Crystals of space group P4/mmm that contain silver: density, net spin moment per atom and mean nearest-neighbour distance

The numbers in this table are calculated, not measured: density, net spin moment per atom and mean nearest-neighbour distance for 14 crystals of space group P4/mmm that contain silver, from PBEsol runs in GPAW. The mean atomic mass doesn't depend on the calculations at all. It follows from the formula.

```
crystal    mean atomic mass (u)  density (g/cm³)  net moment per atom (μB)  mean nearest-neighbour distance (Å)
Co2AgIr                     104            13.31                     1.135                               2.6165
AgRu                        104            11.61                     0.000                               2.6190
Y2CoAg                       86             7.01                     0.120                               2.9303
Co2Ag                        75             7.77                     1.231                               2.5115
Ca2CoAg                      62             4.77                     0.169                               2.9862
Mn3Al5Ag2                    52             6.09                     0.649                               2.6309
Al2CoAg                      55             6.70                     0.126                               2.5446
NiAg                         83            10.28                     0.143                               2.6587
TiCo6AgC2                    53             8.47                     0.149                               2.0147
Ti3Ag5                       85             8.58                     0.192                               2.7884
Mn3Zn5Ag2                    71             8.57                     0.823                               2.6319
FeAg                         82             9.51                     1.426                               2.6770
LaMnAg2                     102             8.37                     1.047                               2.8753
TiAg2Au                     115            11.38                     0.246                               2.8013
```

In this table, density and net spin moment per atom don't show any clear relation. The net spin moment per atom of FeAg is largest in the table at 1.426 μB, while that of AgRu is smallest at 0.000 μB.